Films that contain silicon: calculated ionisation energy, minimum direct gap and electron affinity

We report the ionisation energy, minimum direct gap and electron affinity of 15 films that contain silicon. Every value results from a calculation with HSE06@PBE in GPAW. The geometries stem from an earlier relaxation at the r2SCAN level.

```
crystal         crystal structure              film  ionisation energy (eV)  minimum direct gap (eV)  electron affinity (eV)
ZrSiGe2O8(100)               Cmmm             9.3 Å                    8.13                    2.734                   5.393
SnSiO4(010)                  Cmmm            12.9 Å                    8.59                    3.483                   5.168
BeSiAs2(110)                I-42d            11.3 Å                    5.54                    1.738                   4.454
ZnSiP2(110)                 I-42d             9.5 Å                    6.07                    1.877                   4.361
SiGe3(010)                   Imm2  19.6 Å, H-capped                    4.43                    0.884                   3.550
SiGe(110)             zinc blende  21.8 Å, H-capped                    4.74                    1.431                   3.379
Si5Sn(11-20)                 P3m1   8.0 Å, H-capped                    5.04                    1.788                   3.248
SiO2(100)                  rutile            12.6 Å                    9.92                    6.740                   3.182
Si4GeSn(11-20)               P3m1   6.1 Å, H-capped                    5.16                    2.081                   3.078
SiGe2(101)               I4_1/amd   7.7 Å, H-capped                    4.88                    2.022                   2.961
SrGaSiH(11-20)               P3m1             4.2 Å                    4.06                    1.591                   2.959
SiGe5(100)                  I-4m2   8.0 Å, H-capped                    4.79                    1.833                   2.956
SiSn(11-20)              wurtzite   6.3 Å, H-capped                    5.39                    2.929                   2.822
Si2N2O(110)                Cmc2_1            18.9 Å                    7.67                    5.483                   2.380
SiC(11-20)               wurtzite   7.7 Å, H-capped                    5.74                    4.042                   1.701
```

The minimum direct gap and the ionisation energy follow a common trend: where the minimum direct gap is larger, the ionisation energy is usually higher too. SiGe2(101) and BeSiAs2(110) illustrate a departure: the minimum direct gap is 2.022 eV for SiGe2(101) and 1.738 eV for BeSiAs2(110), but the ionisation energy of SiGe2(101) (4.88 eV) is lower than that of BeSiAs2(110) (5.54 eV). The trend also fails for SiSn(11-20) relative to ZnSiP2(110). For SiSn(11-20) we obtain a minimum direct gap of 2.929 eV and an ionisation energy of 5.39 eV, and for ZnSiP2(110) the values are 1.877 eV and 6.07 eV. Thus SiSn(11-20) has the larger minimum direct gap but the lower ionisation energy.